The following table holds 8 crystals of space group Fm-3m that contain ruthenium together with their degree of spin polarisation near the Fermi level, net spin moment per atom and lattice parameter a, all calculated by me with PBEsol in Quantum ESPRESSO.

```
crystal	degree of spin polarisation (%)	net moment per atom (μB)	a (Å)
AlRu3	3.8	0.3	6.012
CaRu2GeO6	11.7	0.3	7.725
BaSrRu2O6	7.9	0.3	7.899
La2AlRuO6	30.7	0.1	7.693
Ba2NbRuO6	68.4	0.1	8.052
Sr2ScRuO6	25.5	0.2	7.942
Ba2ScRuO6	45.2	0.3	8.096
Ca2ScRuO6	19.9	0.2	7.850
```

In most cases, the crystal with the higher degree of spin polarisation near the Fermi level also has the larger lattice parameter a. I note an exception in La2AlRuO6 and BaSrRu2O6: La2AlRuO6 has the higher degree of spin polarisation near the Fermi level (30.7 %, against 7.9 % for BaSrRu2O6), while its lattice parameter a of 7.693 Å is smaller than the 7.899 Å of BaSrRu2O6. In the series Ca2ScRuO6 7.850 Å, Sr2ScRuO6 7.942 Å, Ba2ScRuO6 8.096 Å, one element moves down its group and the lattice parameter a increases every time.